Point defects in crystals that contain silicon: maximum atomic spin moment and maximum gap near the Fermi level

Below are the maximum atomic spin moment and maximum gap near the Fermi level of 8 point defects in crystals that contain silicon. Each value comes from a PBE calculation carried out in CP2K. All structures had been relaxed with r2SCAN before the properties were calculated with a different method.

```
crystal,crystal structure,defect,max. spin moment of an atom (μB),max. gap near the Fermi level (eV)
HfSiN2O,P2_1,"Bi-doped, cell of 30 atoms",0.3,1.94
Mg2SiO4,P-3m1,"N-doped, cell of 42 atoms",0.8,3.97
Si3N4,I-43d,"N vacancy, cell of 27 atoms",0.3,1.91
Mg2SiGeO6,R3,"In-doped, cell of 40 atoms",0.1,3.89
ZrSiO4,C2,25% Ga,0.5,3.08
Mg2SiSnO6,R3,"Al-doped, cell of 40 atoms",0.1,3.67
BaSi6N8,Imm2,12.5% C,0.7,2.36
TiSiC2,R3m,"B-doped, cell of 28 atoms",0.4,0.81
```

For these crystals, there is no evident connection between the maximum atomic spin moment and the maximum gap near the Fermi level.